Band gap, effective electron mass and Young's modulus of crystals that contain sulfur: calculated values

Calculated values of the band gap, effective electron mass and Young's modulus are reported here for 8 crystals that contain sulfur. All calculations were carried out in VASP at the r2SCAN level.

```
crystal    structure  band gap (eV)  electron mass (mₑ)  Young's modulus (GPa)
Mg2InCuS4      I-42m          1.556                0.23                  62.31
Sn4S7O           R3m          1.279                0.45                  80.82
AlGaAg2S4      I-42m          1.548                0.22                  59.67
Ga2TeSeS          Cc          2.236                0.40                  51.03
Pb3TeSeS        P3m1          0.816                0.16                  71.58
MgVS2           C2/m          1.202                1.04                 143.40
AlGaAg2S4        I-4          2.027                0.22                  56.19
PdPt3S4         Fmmm          0.372                0.80                  88.69
```

A tendency is seen for the band gap to fall as the Young's modulus rises: a higher Young's modulus mostly goes with a smaller band gap. One exception is given by Mg2InCuS4, whose Young's modulus (62.31 GPa) is higher than that of AlGaAg2S4 (I-42m) (59.67 GPa) while its band gap (1.556 eV) is larger than that of AlGaAg2S4 (I-42m) (1.548 eV). For MgVS2 a Young's modulus of 143.40 GPa was obtained, the highest in the set, and for Ga2TeSeS one of 51.03 GPa, the lowest. Averaged over the 3 crystals that contain gallium, the Young's modulus is 55.63 GPa, while the remaining crystals average 89.36 GPa.